Young's modulus, longitudinal speed of sound and transverse speed of sound for a set of crystals of space group Cm

This table holds calculated Young's modulus, longitudinal speed of sound and transverse speed of sound for 20 crystals of space group Cm. The calculations used MACE-MPA-0 and were run in MACE.

| crystal | Young's modulus (GPa) | longitudinal speed of sound (km/s) | transverse speed of sound (km/s) |
|---|---|---|---|
| BaSr3Hg2Bi4 | 25.2 | 2.4 | 1.1 |
| SiGePb | 43.2 | 3.3 | 1.6 |
| Ba2Sr2Si5Sn3 | 57.1 | 4.0 | 2.2 |
| Al3Sb3As4P2 | 56.0 | 4.2 | 2.2 |
| In3AsPN | 66.6 | 4.3 | 2.1 |
| NiPd2RuSi8 | 51.2 | 5.2 | 1.8 |
| ZrW3Si4Ge | 225.5 | 5.4 | 2.9 |
| Co5Cu | 212.7 | 5.7 | 3.0 |
| Al4Ni3 | 132.8 | 5.9 | 3.1 |
| Li2TaNbO6 | 83.6 | 6.0 | 2.5 |
| ScAlGa6In4N12 | 158.3 | 6.0 | 3.2 |
| Al2Ga4P3N3 | 111.3 | 6.0 | 3.2 |
| TaNb3As4 | 265.8 | 6.0 | 3.4 |
| Al2GaIn2P5 | 99.3 | 6.0 | 3.2 |
| Co3RuSi2Ge2 | 190.5 | 6.0 | 3.1 |
| Nb3Si4Ge2C5 | 175.3 | 6.2 | 3.5 |
| Ta2Nb2AsP3 | 297.2 | 6.3 | 3.6 |
| YAlGaN3 | 169.8 | 7.0 | 3.7 |
| MnSiCO | 93.1 | 7.4 | 2.9 |
| Sc2AlN3 | 167.0 | 8.0 | 4.2 |

Crystals with a higher transverse speed of sound mostly have a higher Young's modulus as well. Compare ScAlGa6In4N12 with ZrW3Si4Ge. The transverse speed of sound is 3.2 km/s for ScAlGa6In4N12 and 2.9 km/s for ZrW3Si4Ge. The Young's modulus is 158.3 GPa for ScAlGa6In4N12 and 225.5 GPa for ZrW3Si4Ge, so ScAlGa6In4N12 has the lower Young's modulus despite its higher transverse speed of sound. Of the crystals listed, 3 contain tantalum. Their mean Young's modulus is 215.5 GPa, against 119.7 GPa for the others. The highest Young's modulus is found for Ta2Nb2AsP3, with 297.2 GPa. The lowest is found for BaSr3Hg2Bi4, with 25.2 GPa.